We calculated the density and volume per atom of 9 crystals of two elements at the PBEsol+rVV10 level with Quantum ESPRESSO. The values are listed in the table below. Unlike the other columns, the mean atomic mass is obtained from the formula alone and not from the calculations.

\begin{tabular}{lrrr}
\hline
crystal & mean atomic mass (u) & density (g/cm³) & volume per atom (Å³) \\
\hline
PbO (P4/nmm) & 111.6 & 10.31 & 18.0 \\
FeO (rock salt) & 35.9 & 6.37 & 9.4 \\
MnNi3 (Cu3Au type) & 57.8 & 9.20 & 10.4 \\
TiAu (CsCl type) & 122.4 & 12.54 & 16.2 \\
MoS2 (R3m) & 53.4 & 5.44 & 16.3 \\
WMo (Cmmm) & 139.9 & 15.18 & 15.3 \\
BN (zinc blende) & 12.4 & 3.53 & 5.8 \\
TlBr (CsCl type) & 142.1 & 8.51 & 27.7 \\
CuPd (R-3m) & 85.0 & 11.03 & 12.8 \\
\hline
\end{tabular}

As a rule, though not in every case, the volume per atom is larger for crystals whose mean atomic mass is higher. A comparison of WMo and PbO runs against this tendency. WMo has the higher mean atomic mass of the two (139.9 u against 111.6 u), while its volume per atom (15.3 Å³) is smaller than that of PbO (18.0 Å³).

The same departure from the trend is seen for CuPd and MoS2: the mean atomic mass is higher for CuPd (85.0 u) than for MoS2 (53.4 u), but the volume per atom of CuPd (12.8 Å³) is smaller than that of MoS2 (16.3 Å³). The values of volume per atom span the interval between 5.8 Å³, for BN, and 27.7 Å³, for TlBr. WMo (139.9 u) and TlBr (142.1 u) differ little in mean atomic mass. Their volumes per atom, 15.3 Å³ and 27.7 Å³, are however clearly distinct.